This table holds density, static permittivity and minimum optical phonon frequency of 19 crystals that contain barium, all worked out by calculation in VASP with PBEsol.

```
crystal,density (g/cm³),static relative permittivity,min. optical phonon at Γ (cm⁻¹)
BaAl2B2O7 (R32),3.030,6,30.53
BaSi6N8 (Imm2),3.860,12,90.72
BaNa2MgP2O8 (P-3m1),3.884,12,-107.60
BaLiH3 (cubic perovskite),4.016,14,294.73
BaH2 (P6_3/mmc),4.697,21,80.24
BaSrF4 (P4/nmm),4.741,8,64.21
BaO (P4_2/mnm),4.835,9,29.36
BaBr2 (Pnma),5.024,11,28.22
Ba2CuIO2 (R-3m),5.127,9,43.85
BaTiO3 (R-3),5.509,17,110.36
BaSrO2 (P-6m2),5.856,19,98.43
Ba2SrO3 (Cmcm),6.045,21,87.02
Ba2YSbO6 (Fm-3m),6.518,26,-64.99
Ba2LaSbO6 (Fm-3m),6.533,51,-124.13
Ba2LaSbO6 (R-3),6.546,24,34.40
BaLi2Ta2O7 (I4/mmm),7.210,49,72.74
Ba2MgWO6 (Fm-3m),7.311,21,117.54
BaTa2O6 (Pbam),7.958,38,53.32
BaPb3O4 (I4mm),8.434,18,58.28
```

The tendency is for the static permittivity to be higher in crystals whose density is higher. BaPb3O4 and Ba2YSbO6 are an exception. The density of BaPb3O4, 8.434 g/cm³, exceeds that of Ba2YSbO6, 6.518 g/cm³, yet the static permittivity of BaPb3O4 is lower: 18 against 26. A negative frequency here stands for an imaginary mode. Its presence means the structure is unstable as given. Calculations of this kind do not show whether all of these crystals can be made. Some exist only on paper.